I calculated the mean nearest-neighbour distance, Young's modulus and elastic constant C12 of 14 crystals of two elements with SevenNet-0, using SevenNet, and put the results in the table below.

| crystal | structure | mean nearest-neighbour distance (Å) | Young's modulus (GPa) | C12 (GPa) |
|---|---|---|---|---|
| Nb2Mo3 | I4/mmm | 2.76 | 103 | 211.95 |
| ScTe | NiAs type | 2.95 | 64 | 47.82 |
| In4C3 | R-3m | 2.23 | 135 | 111.14 |
| Ti2V | P-6m2 | 2.64 | 53 | 101.70 |
| AlCo | P2_13 | 2.43 | 123 | 117.83 |
| Zr3Tl | Pm-3n | 2.93 | 40 | 64.85 |
| NbMo2 | I4/mmm | 2.75 | 98 | 217.55 |
| SnO2 | P3_221 | 1.97 | 21 | 15.18 |
| GeTe | rock salt | 3.00 | 90 | 4.29 |
| Ni2W3 | P4/mmm | 2.65 | 117 | 207.04 |
| Ir3Ru7 | P-6m2 | 2.68 | 119 | 276.01 |
| WN | WC type | 2.21 | 266 | 353.83 |
| NiW3 | Fm-3m | 2.69 | 123 | 281.76 |
| CoGe | P2_13 | 2.36 | 121 | 143.16 |

The elastic constant C12 and the Young's modulus follow each other fairly well: a higher elastic constant C12 mostly means a higher Young's modulus, with some exceptions. I'd point to NbMo2 and In4C3 as one exception. The elastic constant C12 is 217.55 GPa for NbMo2 and 111.14 GPa for In4C3, while the Young's modulus is 98 GPa for NbMo2 and 135 GPa for In4C3, so the Young's modulus of NbMo2 is lower despite its higher elastic constant C12.